We calculate the formation energies of 13 crystals of three elements with PBE, running VASP, and collect the results in this table. The mean atomic mass column needs only the formula of each crystal, not a calculation.

```
crystal     structure  mean atomic mass (u)  formation energy (eV/atom)
HfNb5N6         P-31m                    61                       -1.07
Li2GaPt         F-43m                    70                       -0.66
CrNi6Mo          Pmm2                    63                       -0.05
La11In9Fe4       Cmmm                   116                       -0.31
MnNiSb6          C2/m                   106                       -0.08
NdCoSi4          Cmmm                    53                       -0.18
Co4Si3Ge         P2_1                    49                       -0.49
AgSbSe2          P3m1                    97                       -0.12
Pd8Si7Ge           Pm                    70                       -0.52
MgHgTe2        P6_3mc                   120                       -0.51
HfCo3B2        P6/mmm                    63                       -0.59
AlGa4P5          Imm2                    46                       -0.46
TbNi4B4        P4_2/n                    49                       -0.41
```

The mean atomic mass varies without any clear dependence on the formation energy. At -0.05 eV/atom, the formation energy of CrNi6Mo is the highest in the table. HfNb5N6 sits at the other end with -1.07 eV/atom. The mean formation energy is -0.18 eV/atom among the 3 crystals that contain nickel and -0.49 eV/atom among the others.